Take 14 crystals of space group Amm2. Their maximum zone-centre phonon frequency without LO shift and mean nearest-neighbour distance, as listed below, were obtained from SevenNet-l3i5 calculations in SevenNet 0.13.0.

| crystal | max. phonon at Γ, no LO shift (cm⁻¹) | mean nearest-neighbour distance (Å) |
|---|---|---|
| Ga4SbN3 | 435.55 | 2.0357 |
| TiSnPb2O6 | 813.77 | 2.0433 |
| Ca2ZrSnO6 | 774.51 | 2.1169 |
| RbTaO3 | 542.62 | 2.1278 |
| BaSrRu2O6 | 548.84 | 2.1396 |
| KScPb2O6 | 589.14 | 2.1810 |
| CsLaZr2O6 | 689.30 | 2.2199 |
| Ni3Pd2RuSi3 | 386.23 | 2.3672 |
| Ba2Fe4Se3S3 | 383.96 | 2.3850 |
| Ga4AsP3 | 340.05 | 2.3916 |
| Na2LiS3 | 422.05 | 2.4426 |
| Al3CoNiPt | 374.32 | 2.4897 |
| Zn3GaNi3Sb | 239.58 | 2.5489 |
| TiAl4W | 360.91 | 2.6626 |

The maximum zone-centre phonon frequency without LO shift and the mean nearest-neighbour distance tend to go opposite ways. A higher maximum zone-centre phonon frequency without LO shift usually comes with a smaller mean nearest-neighbour distance. There can be exceptions. Not every pair follows this. For CsLaZr2O6, the maximum zone-centre phonon frequency without LO shift is 689.30 cm⁻¹, above the 435.55 cm⁻¹ of Ga4SbN3. But the mean nearest-neighbour distance of CsLaZr2O6 is 2.2199 Å, which is larger than the 2.0357 Å of Ga4SbN3. TiAl4W has the largest mean nearest-neighbour distance here, 2.6626 Å. Ga4SbN3 has the smallest, 2.0357 Å.